**Table of band gap and ionisation energy: sheets that contain tin**

Calculated with HSE03 in VASP: band gap and ionisation energy of 19 sheets that contain tin. The crystal structures were relaxed beforehand with PBEsol.

| crystal | band gap (eV) | ionisation energy (eV) |
|---|---|---|
| GeSnSb4S8 | 0.74 | 5.68 |
| Sn3Se4S2 | 1.56 | 6.62 |
| GeSnSe4 | 0.72 | 6.13 |
| CrSnTe3 | 0.71 | 5.03 |
| NiSnBr4 | 1.83 | 6.06 |
| ZrSnS4 | 0.92 | 7.02 |
| GeSnSe3S | 0.74 | 6.26 |
| SnSb2Te4 | 0.68 | 4.86 |
| Sn3Se3S2O | 1.79 | 6.57 |
| ZrPtSn2S8 | 1.70 | 6.92 |
| Hf3SnSe7S | 0.69 | 6.11 |
| GeSnSb4Se8 | 0.58 | 5.32 |
| SnSe2 | 1.25 | 6.39 |
| PtSnS4 | 1.95 | 6.60 |
| Sn3S2O4 | 3.78 | 8.15 |
| SnCl2 | 2.99 | 7.08 |
| GeSnS4 | 1.62 | 6.94 |
| SnBi2Te4 | 0.90 | 5.18 |
| Sn3Se2S2O2 | 2.29 | 6.74 |

Mostly, the band gap is larger in crystals whose ionisation energy is higher. The tendency does not always hold. For ZrSnS4, the ionisation energy is higher than for NiSnBr4 (7.02 eV against 6.06 eV), and still its band gap is smaller (0.92 eV against 1.83 eV). Also against the tendency: Hf3SnSe7S has a higher ionisation energy than SnBi2Te4 (6.11 eV and 5.18 eV), while its band gap is smaller (0.69 eV and 0.90 eV). The ionisation energy of ZrSnS4 (7.02 eV) hardly differs from that of SnCl2 (7.08 eV). Their band gap, at 0.92 eV and 2.99 eV, differs a good deal.